We report here the maximum atomic spin moment and maximum gap near the Fermi level of 9 point defects in crystals that contain lithium, each calculated with PBEsol in CP2K 2026.2. Prior to these calculations, all structures were relaxed with r2SCAN.

```
crystal	crystal structure	defect	max. spin moment of an atom (μB)	max. gap near the Fermi level (eV)
LiIO3	P6_3	Co-doped, cell of 30 atoms	2.051	1.79
Li3PO4	Pmn2_1	F-doped, cell of 32 atoms	0.720	2.32
LiF	wurtzite	S-doped, cell of 36 atoms	0.916	4.70
RbLiSe	P4/nmm	Pt-doped, cell of 24 atoms	0.498	0.55
KLiNb2O6	C2	Ti-doped, cell of 30 atoms	0.510	2.38
LiGe2N3	Cmc2_1	Sb-doped, cell of 36 atoms	0.334	1.92
LiBr	wurtzite	Br interstitial, cell of 37 atoms	0.429	3.07
Li2TaSbO6	R3	Ti-doped, cell of 40 atoms	0.210	2.93
Ca3LiMgB3N6	R-3m	C-doped, cell of 28 atoms	0.606	1.36
```

In the present data, maximum gap near the Fermi level and maximum atomic spin moment vary largely independently of each other. Of all entries, Co-doped LiIO3 has the largest maximum atomic spin moment (2.051 μB) and Ti-doped Li2TaSbO6 the smallest (0.210 μB).